Each row is one of 10 selenium vacancies in crystals that contain selenium. The columns hold the outward shift of the neighbours, maximum shift of a host atom and defect formation energy. We calculated them in VASP with rev-vdW-DF2.

```
crystal     crystal structure                                                                   defect  mean outward shift of neighbours (Å)  max. shift of a host atom (Å)  defect formation energy (eV)
GeSe                      R3m                                             Se vacancy, cell of 31 atoms                                 -0.11                            0.7                         1.601
GeBiSbSe4                 R3m                     Se vacancy (next to 3 Ge and 3 Sb), cell of 27 atoms                                 -0.09                            0.3                         1.802
Nb2WMoSe8                Pmm2                     Se vacancy (next to 2 Mo and 1 Nb), cell of 23 atoms                                 -0.11                            0.2                         2.877
WSeS                       Pm                               Se vacancy (site 4 of 4), cell of 23 atoms                                 -0.07                            0.1                         2.712
TaWSe4                  P-6m2                               Se vacancy (next to 3 W), cell of 23 atoms                                 -0.07                            0.1                         3.453
NbWMo2Se8               P-6m2                               Se vacancy (site 3 of 4), cell of 35 atoms                                  0.02                            0.1                         3.091
PtSeS                   P-3m1                                             Se vacancy, cell of 23 atoms                                 -0.01                            0.1                         1.855
Hf3Te3Se2S               P3m1                               Se vacancy (site 1 of 2), cell of 35 atoms                                  0.05                            0.0                         4.020
WMoTe2Se2               P-6m2  Se vacancy, −0.75% biaxial strain in the (0001) plane, cell of 23 atoms                                 -0.04                            0.0                         3.259
Mo2Te3Se                 P3m1                                             Se vacancy, cell of 23 atoms                                 -0.03                            0.0                         3.432
```

Of all crystals here, the Se vacancy in Hf3Te3Se2S has the highest defect formation energy: 4.020 eV. The Se vacancy in GeSe has the lowest defect formation energy: 1.601 eV. The maximum shift of a host atom and the defect formation energy mostly move in opposite directions here. Where the maximum shift of a host atom is larger, the defect formation energy is usually lower. The tendency does not always hold. For the Se vacancy in Nb2WMoSe8 the maximum shift of a host atom is 0.2 Å, for the Se vacancy in PtSeS it is 0.1 Å. The defect formation energy of the Se vacancy in Nb2WMoSe8 is 2.877 eV, which is higher than the 1.855 eV of the Se vacancy in PtSeS. The same happens with the Se vacancy in TaWSe4 and the Se vacancy in WMoTe2Se2. The Se vacancy in TaWSe4 has a larger maximum shift of a host atom than the Se vacancy in WMoTe2Se2 (0.1 Å vs. 0.0 Å). But the defect formation energy of the Se vacancy in TaWSe4 is higher: 3.453 eV vs. 3.259 eV. The mean defect formation energy is 3.570 eV for the 3 crystals that contain tellurium. It is 2.484 eV for all the others. Each defect is neutral. Its energy is counted for atoms exchanged with the pure elements.